Computed surface energy and mean nearest-neighbour distance for films that contain cobalt

We report the calculated surface energy and mean nearest-neighbour distance of 12 films that contain cobalt. All values come from PET-OMat-S runs in UPET.

| crystal | crystal structure | film | surface energy (J/m²) | mean nearest-neighbour distance (Å) |
|---|---|---|---|---|
| CrFeCoSi(110) | F-43m | 4.0 Å | 2.071 | 2.3702 |
| CoSi2(311) | fluorite | 4.8 Å | 1.854 | 2.2805 |
| CoPd(100) | Pmmn | 7.9 Å | 1.772 | 2.4492 |
| CoPt3(111) | Cu3Au type | 8.8 Å | 1.573 | 2.6825 |
| HfCo(110) | CsCl type | 11.1 Å | 1.521 | 2.6481 |
| CoIrSi2(001) | P2_1 | 4.6 Å | 1.490 | 2.3406 |
| CoSn(10-10) | P6/mmm | 7.5 Å | 1.119 | 2.5630 |
| CoCuSn2(11-20) | P-3m1 | 4.0 Å | 0.961 | 2.5212 |
| CaCo2As2(101) | I4/mmm | 7.4 Å | 0.863 | 2.3979 |
| CoAg(11-20) | WC type | 8.0 Å | 0.850 | 2.4834 |
| CoNiSi2As2(11-20) | R3m | 4.1 Å | 0.792 | 2.2871 |
| CoAgAs4(010) | P2_1/c | 12.0 Å | 0.481 | 2.3529 |

Knowing the surface energy of a crystal in this table says little about its mean nearest-neighbour distance. At the extremes of mean nearest-neighbour distance lie CoPt3(111), with 2.6825 Å, and CoSi2(311), with 2.2805 Å.